# Calculated density and mean nearest-neighbour distance of crystals that contain sulfur

The table lists the density and mean nearest-neighbour distance of 10 crystals that contain sulfur, calculated with MACE-MPA-0+D3(BJ) in MACE 0.3.16. Mean atomic mass is derived from the formula, not from the calculations.

| crystal | structure | density (g/cm³) | mean nearest-neighbour distance (Å) | mean atomic mass (u) |
|---|---|---|---|---|
| BeS | zinc blende | 2.45 | 2.085 | 20.54 |
| Ga2Se2S3 | C2/m | 4.12 | 2.377 | 56.22 |
| SnSeS | Cc | 4.57 | 2.463 | 76.58 |
| La4S5O | Cm | 4.90 | 2.669 | 73.19 |
| Ga4Te2SeS | Cm | 5.09 | 2.464 | 80.64 |
| Cu6Hg3As4S12 | R3 | 5.50 | 2.307 | 66.70 |
| Bi2S2ICl | Pmn2_1 | 6.26 | 2.778 | 107.40 |
| BiSbTe2S | R3m | 6.83 | 2.971 | 123.60 |
| PtS2 | CdI2 type | 7.85 | 2.398 | 86.40 |
| Hg2Pb3SeS4 | R3m | 8.37 | 2.877 | 123.00 |

Most crystals with a higher density also show a higher mean atomic mass. The tendency does not hold for Cu6Hg3As4S12 and SnSeS. Although Cu6Hg3As4S12 has the higher density, 5.50 g/cm³ against 4.57 g/cm³, its mean atomic mass of 66.70 u is lower than the 76.58 u of SnSeS. Volume per atom: 27.8 Å³ for SnSeS, 20.1 Å³ for Cu6Hg3As4S12. This explains why SnSeS is less dense than Cu6Hg3As4S12 despite its heavier atoms, as density equals mean atomic mass over volume per atom. Of all entries, Hg2Pb3SeS4 has the highest density (8.37 g/cm³). The lowest belongs to BeS (2.45 g/cm³).